Calculated values of change in volume per atom, distance to the site's neighbours and substitution energy for 14 calcium-doped crystals follow. Method: SevenNet-0. Program: SevenNet 0.13.0.

```
crystal,crystal structure,defect,change in volume (%),mean distance to neighbours (Å),substitution energy (eV)
Li2BrCl,P4/mmm,"Ca-doped, cell of 32 atoms",4.715,2.7691,-1.4
YTaO4,P2/c,"Ca-doped, cell of 24 atoms",3.663,2.5274,3.2
LiC,Immm,"Ca-doped, −1% biaxial strain in the (001) plane, cell of 64 atoms",1.411,2.5527,-0.8
Cu2ZnSnS4,I-42m,"Ca-doped, cell of 32 atoms",1.396,2.6415,-1.8
CdS,zinc blende,"Ca-doped, cell of 32 atoms",1.044,2.6950,-2.5
La3Y,P6_3/mmc,"Ca-doped, cell of 24 atoms",0.938,3.7640,0.2
YMgAg,P-62m,"Ca-doped, cell of 27 atoms",0.456,3.3038,0.1
YRu2Si2,I4/mmm,"Ca-doped, cell of 25 atoms",0.286,3.2496,0.8
YNbNi2Sn2,R3m,"Ca-doped, cell of 24 atoms",0.108,3.0151,0.7
NaCrSe2,R-3m,"Ca-doped, cell of 28 atoms",0.085,2.9596,-1.5
Cs2NaInF6,Fm-3m,"Ca-doped, cell of 40 atoms",-0.075,2.3146,-2.9
LaAlO3,R-3c,"Ca-doped, cell of 40 atoms",-0.429,2.7186,2.9
Sr3Ti2O7,I4/mmm,"Ca-doped, cell of 48 atoms",-0.464,2.7637,0.3
La2PN,R-3m,"Ca-doped, cell of 28 atoms",-0.628,2.8708,0.9
```

Sorting by the substitution energy gives no recognizable order in the change in volume per atom. The largest change in volume per atom belongs to Ca-doped Li2BrCl, at 4.715 %. The smallest change in volume per atom belongs to Ca-doped La2PN, at -0.628 %. Conventions: neutral defects, energies relative to the pure elements for exchanged atoms.